## Calculated Debye temperature, lattice parameter a and elastic constant C44 across crystals of space group Pm-3m

We compute the Debye temperature, lattice parameter a and elastic constant C44 of 6 crystals of space group Pm-3m with optB88-vdW, using SIESTA 5.4.2, and collect the results in the table.

| crystal | elastic Debye temperature (K) | a (Å) | C44 (GPa) |
|---|---|---|---|
| Ca3SnO | 419.7 | 4.815 | 53.27 |
| Mg4Se3S | 423.0 | 5.462 | 45.56 |
| Sr3SnO | 311.1 | 5.144 | 41.18 |
| Zn4Se3S | 331.7 | 5.336 | 39.23 |
| Sn4Se3S | 251.8 | 6.073 | 18.35 |
| Pb4Se3S | 205.3 | 6.202 | 17.21 |

Crystals with a higher Debye temperature mostly have a higher elastic constant C44 as well. One exception involves Mg4Se3S and Ca3SnO. The Debye temperature of Mg4Se3S is higher (423.0 K against 419.7 K), but its elastic constant C44 is lower (45.56 GPa against 53.27 GPa). At 423.0 K, the Debye temperature of Mg4Se3S exceeds that of every other crystal here, and at 205.3 K, the Debye temperature of Pb4Se3S falls below all the rest.